**Computed minimum direct gap, surface energy, mean nearest-neighbour distance and ionisation energy for films that contain tin**

Calculations with LDA, carried out in CP2K, provided the minimum direct gap, surface energy, mean nearest-neighbour distance and ionisation energy of the 10 films that contain tin given in the table.

```
crystal,crystal structure,film,minimum direct gap (eV),surface energy (J/m²),mean nearest-neighbour distance (Å),ionisation energy (eV)
Ge2SnTe2Se(11-20),P3m1,4.2 Å,0.771,0.3,2.69,4.752
GeSnTeSe(11-20),R3m,4.2 Å,0.863,0.3,2.65,4.921
SnPbTeS(11-20),R3m,8.6 Å,0.881,0.4,2.73,4.761
SnPb4Se5(010),R-3m,8.6 Å,0.745,0.4,2.79,4.737
SnSO(001),P2_13,11.5 Å,0.970,0.9,2.15,6.436
MgSnO3(0001),R-3,18.8 Å,3.068,1.2,2.00,6.197
CaSnO3(10-11),R-3,9.1 Å,2.305,1.6,2.04,5.181
SnO2(001),Pbcn,5.2 Å,0.993,1.7,1.98,7.749
Ge2SnN4(010),P2_1/m,8.0 Å,0.265,2.1,1.81,5.988
Si5SnC6(10-10),P31m,14.3 Å,2.122,2.8,1.85,5.944
```

- The ionisation energies and mean nearest-neighbour distances in the table are broadly anticorrelated: crystals with a higher ionisation energy mostly show a smaller mean nearest-neighbour distance.
- This trend is not followed by SnSO(001) and Si5SnC6(10-10). For SnSO(001), the ionisation energy is 6.436 eV and the mean nearest-neighbour distance is 2.15 Å, while for Si5SnC6(10-10) they are 5.944 eV and 1.85 Å. Thus the ionisation energy of SnSO(001) is higher, but its mean nearest-neighbour distance is larger.
- An additional case in which the trend is not obeyed is given by SnO2(001) and Ge2SnN4(010). Of the two, the higher ionisation energy is found for SnO2(001), at 7.749 eV versus 5.988 eV, while the mean nearest-neighbour distance of SnO2(001) is larger, at 1.98 Å versus 1.81 Å.
- When the crystals are divided according to whether they contain selenium, the mean ionisation energy is 4.803 eV for the 3 that do and 6.037 eV for those that do not.
- Of the crystals listed, SnO2(001) has the highest ionisation energy (7.749 eV) and SnPb4Se5(010) the lowest ionisation energy (4.737 eV).